Below we give the density, volume per atom and net spin moment per atom for 13 crystals that contain manganese, as calculated with AM05 in SIESTA. The mean atomic mass does not come from the calculations but follows directly from the formula.

| crystal | mean atomic mass (u) | density (g/cm³) | volume per atom (Å³) | net moment per atom (μB) |
|---|---|---|---|---|
| MnHgS2 (Cm) | 79.91 | 5.8 | 22.8 | 0.0 |
| MnCdS2 (Cm) | 57.87 | 4.3 | 22.6 | 0.0 |
| MnTe (NiAs type) | 91.27 | 6.9 | 21.9 | 0.0 |
| MnZnS2 (Cm) | 46.11 | 3.8 | 19.9 | 0.0 |
| Rb2MnF6 (Fm-3m) | 37.76 | 3.5 | 17.8 | 0.3 |
| MnAu (CsCl type) | 125.95 | 13.5 | 15.5 | 0.0 |
| RbMnF3 (cubic perovskite) | 39.48 | 4.3 | 15.2 | 0.0 |
| Mn2NCl (P3m1) | 39.83 | 5.3 | 12.5 | 0.7 |
| Mn3FeF8 (P2/m) | 31.05 | 4.1 | 12.4 | 0.1 |
| Mn3NiF8 (P2/m) | 31.29 | 4.3 | 12.1 | 0.2 |
| Mn2P2O7 (C2/m) | 25.80 | 3.8 | 11.4 | 0.9 |
| MnFe4Co3 (P4/mmm) | 56.89 | 8.7 | 10.9 | 2.0 |
| MnFe2 (Fmmm) | 55.54 | 8.6 | 10.7 | 1.6 |

We split the table into the 3 crystals that contain iron and the others. Their mean net spin moment per atom is 1.2 μB and 0.2 μB, respectively. A larger net spin moment per atom mostly goes with a smaller volume per atom in this set.

One exception is Rb2MnF6: its net spin moment per atom is larger than that of RbMnF3 (0.3 μB against 0.0 μB), yet its volume per atom is larger (17.8 Å³ against 15.2 Å³). Another exception involves Mn3NiF8 and Mn2NCl. Here Mn2NCl shows the larger net spin moment per atom, 0.7 μB against 0.2 μB, and nevertheless a larger volume per atom, 12.5 Å³ against 12.1 Å³ for Mn3NiF8.